Quantum ESPRESSO calculations at the PBE level were carried out for 14 crystals of space group R-3m, and the resulting Fermi velocity and mean nearest-neighbour distance are tabulated below.

```
crystal,mean Fermi velocity (×10⁵ m/s),mean nearest-neighbour distance (Å)
HfTaC2,7.4,2.27
YZrS2,7.2,2.67
AlMo,5.8,2.78
CaZrBi2,5.5,3.07
Hg2TeS,5.4,2.89
MnPd,4.9,2.70
NbVC2,4.7,2.15
CoAg3,4.2,2.76
ZnHgS2,4.2,2.62
LaY,3.3,3.63
HfCrC2,2.9,2.16
Co3Pd,2.9,2.50
TiAl,2.8,2.87
HgSbO2,2.5,2.51
```

Within this set of crystals, the Fermi velocity shows no evident dependence on the mean nearest-neighbour distance. Among the crystals listed, LaY has the largest mean nearest-neighbour distance, at 3.63 Å, and NbVC2 the smallest, at 2.15 Å. Although YZrS2 and ZnHgS2 have almost equal mean nearest-neighbour distances, 2.67 Å and 2.62 Å, their Fermi velocities are clearly different, at 7.2 ×10⁵ m/s and 4.2 ×10⁵ m/s.